## Results for crystals of 5 elements: formation energy and volume per atom

We calculated the formation energy and volume per atom of 10 crystals of 5 elements with SevenNet-l3i5 in SevenNet 0.13.0 and give the results in the table.

```
crystal                 formation energy (eV/atom)  volume per atom (Å³)
Rb2KTi3P3Br6 (P-62m)                        -1.161                  30.2
Cd2Ge2Bi2AsP (P1)                            0.048                  30.0
Al2GaInSb2As2 (C2)                          -0.253                  28.2
BaAg2GeSe2S2 (Fmm2)                         -0.751                  26.2
RbHf2AlS5O (Amm2)                           -1.547                  23.2
Zr3Mn3Ir3Si2Ge (Imm2)                       -0.527                  14.7
Ba4TiNbSn2O12 (I4/mmm)                      -2.568                  14.4
Sr2CaMgC4O12 (Pm)                           -2.201                  12.2
Sc2GaInSi4O14 (C2)                          -2.701                  11.7
Hf2Si4SnPbO16 (Imm2)                        -2.347                  10.4
```

Of the crystals in the table, Rb2KTi3P3Br6 has the largest volume per atom, 30.2 Å³, and Hf2Si4SnPbO16 the smallest, 10.4 Å³. The formation energy and the volume per atom tend to go together. A higher formation energy usually comes with a larger volume per atom.

Al2GaInSb2As2 and Rb2KTi3P3Br6 go the other way. Although the formation energy of Al2GaInSb2As2 is higher (-0.253 eV/atom versus -1.161 eV/atom), its volume per atom of 28.2 Å³ is smaller than the 30.2 Å³ found for Rb2KTi3P3Br6. Taking only the 5 crystals that contain oxygen, the mean volume per atom comes to 14.4 Å³, against 25.9 Å³ for the remaining ones.